For 8 single layers that contain sulfur, the table gives effective hole mass and minimum direct gap as calculated with LDA in PySCF 2.15.1. These calculations use structures previously relaxed with PBE+D3(BJ).

```
crystal   hole mass (mₑ)  minimum direct gap (eV)
Sn3Se4S2             0.7                    1.203
WS2                  0.4                    1.992
PtSnS4               0.5                    1.773
SnS2                 0.4                    1.745
Bi2S3                0.6                    1.403
MoS2                 0.6                    1.805
WSeS                 0.4                    1.886
Sb2TeSeS             0.6                    1.045
```

The minimum direct gap ranges from 1.045 eV for Sb2TeSeS to 1.992 eV for WS2. A larger minimum direct gap tends to go with a smaller effective hole mass.

MoS2 and SnS2 run against this: MoS2 has the larger minimum direct gap (1.805 eV against 1.745 eV), yet its effective hole mass is larger (0.6 mₑ against 0.4 mₑ). Averaged over the 3 crystals that contain selenium, the minimum direct gap is 1.378 eV, against 1.744 eV for the others.